This table holds the calculated elastic constant C13 and c-axis Drude plasma energy of 7 crystals that contain tungsten. The calculations were done in the unnamed plane-wave code at the PBEsol level.

```
crystal  structure  C13 (GPa)  c-axis Drude plasma energy (eV)
NbW4          R-3m      212.5                            7.348
TaCuW2        P4mm      189.5                            3.899
WMoSiGe       P3m1      187.7                            4.199
TaW2Mo      P4/mmm      182.1                            7.083
Ta2WMo3     P4/mmm      170.0                            7.053
WSiGe       P4/nmm       99.4                            3.136
VWSi3Ge       P4mm       92.9                            2.074
```

The highest elastic constant C13 in the table belongs to NbW4, with 212.5 GPa, and the lowest to VWSi3Ge, with 92.9 GPa. Crystals with a higher c-axis Drude plasma energy mostly have a higher elastic constant C13 as well.

An exception: TaW2Mo has a c-axis Drude plasma energy of 7.083 eV and TaCuW2 one of 3.899 eV, so the c-axis Drude plasma energy of TaW2Mo is higher. Even so, the elastic constant C13 of TaW2Mo (182.1 GPa) is lower than that of TaCuW2 (189.5 GPa). The mean elastic constant C13 is 126.7 GPa for the 3 crystals that contain germanium and 188.5 GPa for all others.